**Young's modulus, elastic constant C12 and net spin moment per atom across crystals that contain manganese**

I calculated the Young's modulus, elastic constant C12 and net spin moment per atom for 7 crystals that contain manganese with PBE, using the unnamed plane-wave code, and put the results in the table below.

| crystal | structure | Young's modulus (GPa) | C12 (GPa) | net moment per atom (μB) |
|---|---|---|---|---|
| MnNiO3 | R-3 | 252.4 | 131.0 | 0.20 |
| LuMnCoSi2 | I-4m2 | 157.0 | 108.2 | 0.38 |
| VMnB2O6 | R-3 | 155.6 | 119.8 | 0.60 |
| MnSe2 | Fd-3m | 41.8 | 23.2 | 0.97 |
| MnCoNi6 | P4/mmm | 246.1 | 146.8 | 1.13 |
| MnHgS2 | P-4m2 | 43.6 | 36.1 | 1.25 |
| Mn3CdTe4 | P-3m1 | 38.3 | 40.7 | 1.61 |

As a rule, a higher elastic constant C12 goes along with a higher Young's modulus in this table, though it doesn't hold for every pair. VMnB2O6 and LuMnCoSi2 go against it. The elastic constant C12 of VMnB2O6 is higher than that of LuMnCoSi2 (119.8 GPa and 108.2 GPa), but the Young's modulus of VMnB2O6 is lower: 155.6 GPa compared with 157.0 GPa. The highest Young's modulus here belongs to MnNiO3, at 252.4 GPa. The lowest Young's modulus belongs to Mn3CdTe4, at 38.3 GPa.